## Films that contain aluminium, computed minimum direct gap and electron affinity

This table holds minimum direct gap and electron affinity for 21 films that contain aluminium, all calculated in GPAW 26.7.0 at the r2SCAN level. Structures were relaxed beforehand with PBEsol.

```
crystal	crystal structure	film	minimum direct gap (eV)	electron affinity (eV)
LiAlH4(110)	P-43m	8.5 Å	4.73	2.72
Al3GaO6(11-20)	R-3	9.7 Å	3.82	3.92
Al2GaP3(100)	Imm2	3.9 Å	2.63	3.67
Al2GaIn2P5(010)	Cm	4.0 Å	2.43	3.65
Al2Ga3AsP4(010)	Cm	3.9 Å	2.42	3.70
AlP(10-10)	wurtzite	16.7 Å	2.29	3.81
AlGa2P3(100)	I-4m2	7.7 Å	2.11	4.22
AlGa2AsP2(100)	I-4m2	7.8 Å	1.98	4.16
AlGaCu2O4(10-10)	P-3m1	7.6 Å	1.84	3.76
Al5InAs6(010)	Cm	12.2 Å	1.83	4.26
GaAlAs2(11-20)	R3m	8.0 Å	1.82	4.11
AlGa2As2P(010)	Imm2	17.8 Å	1.82	4.26
AlGa2As3(11-20)	–	8 Å, As at the surface	1.73	4.05
AlAs(110)	–	14 Å, As at the surface	1.69	4.48
Al2GaSb3(11-20)	–	9 Å, Sb at the surface	1.34	4.09
Al3AsP2(11-20)	P3m1	9.8 Å	1.34	4.64
Al2TeC(11-20)	R3m	7.2 Å	1.20	3.70
AlGaAsN(11-20)	P3m1	5.4 Å	1.15	4.45
AlIn2SbAs2(010)	Imm2	8.7 Å	1.09	3.95
AlGaSbP(11-20)	P3m1	6.1 Å	0.98	4.63
Al2CO(11-20)	R3m	9.7 Å	0.48	4.52
```

At the top of the electron affinity range is Al3AsP2(11-20) with 4.64 eV. At the bottom is LiAlH4(110) with 2.72 eV. Crystals with a larger electron affinity mostly have a smaller minimum direct gap. AlGa2P3(100) and Al2TeC(11-20) break the pattern. Electron affinity: 4.22 eV for AlGa2P3(100), 3.70 eV for Al2TeC(11-20). Minimum direct gap: 2.11 eV for AlGa2P3(100), 1.20 eV for Al2TeC(11-20), so the minimum direct gap of AlGa2P3(100) is larger. Likewise, Al5InAs6(010) does not follow the tendency when set against AlIn2SbAs2(010). Its electron affinity is larger (4.26 eV compared with 3.95 eV), and still its minimum direct gap is larger (1.83 eV compared with 1.09 eV). The electron affinity of Al3GaO6(11-20) and AlIn2SbAs2(010) is almost equal, 3.92 eV and 3.95 eV. Their minimum direct gap differs clearly: 3.82 eV against 1.09 eV.